**Results for point defects in crystals that contain silicon: outward shift of the neighbours and gap between filled and empty levels**

For 7 point defects in crystals that contain silicon, the table lists outward shift of the neighbours and gap between filled and empty levels. These are calculated values, obtained with PBEsol in Quantum ESPRESSO.

\begin{tabular}{lrrrr}
\hline
crystal & crystal structure & defect & mean outward shift of neighbours (Å) & gap between filled and empty levels (eV) \\
\hline
ZrSiC2 & R3m & C vacancy (next to 1 Si), +3.6\% biaxial strain in the (0001) plane, cell of 27 atoms & 0.455 & 0.458 \\
Si2CO6 & C2 & Si-on-C antisite, cell of 36 atoms & 0.217 & 6.092 \\
HfTiSi2O8 & I-4m2 & Si vacancy (site 1 of 2), cell of 35 atoms & 0.178 & 0.062 \\
Si2GeN4 & Pm & Ge vacancy (site 1 of 2), cell of 27 atoms & 0.013 & 0.000 \\
Si4Ge3Sn3 & R3m & Si-on-Ge antisite (next to 1 Ge and 3 Si), cell of 30 atoms & -0.043 & 0.000 \\
Si2GeSn3 & P3m1 & Ge-on-Sn antisite (next to 3 Si and 1 Sn), cell of 24 atoms & -0.119 & 0.000 \\
Si7Ge3 & R3m & Si vacancy (site 4 of 7), cell of 39 atoms & -0.520 & 0.000 \\
\hline
\end{tabular}

The C vacancy in ZrSiC2 has the largest outward shift of the neighbours in the table, at 0.455 Å, and the Si vacancy in Si7Ge3 the smallest, at -0.520 Å. If you compare two crystals, the one with the larger gap between filled and empty levels usually has the larger outward shift of the neighbours as well. There are exceptions, such as the Si-on-C antisite in Si2CO6 compared with the C vacancy in ZrSiC2. The gap between filled and empty levels is larger for the Si-on-C antisite in Si2CO6, at 6.092 eV rather than 0.458 eV, and yet the outward shift of the neighbours is smaller, at 0.217 Å rather than 0.455 Å. If you take the 4 crystals that contain germanium, their mean outward shift of the neighbours comes to -0.167 Å, against 0.283 Å for the remainder.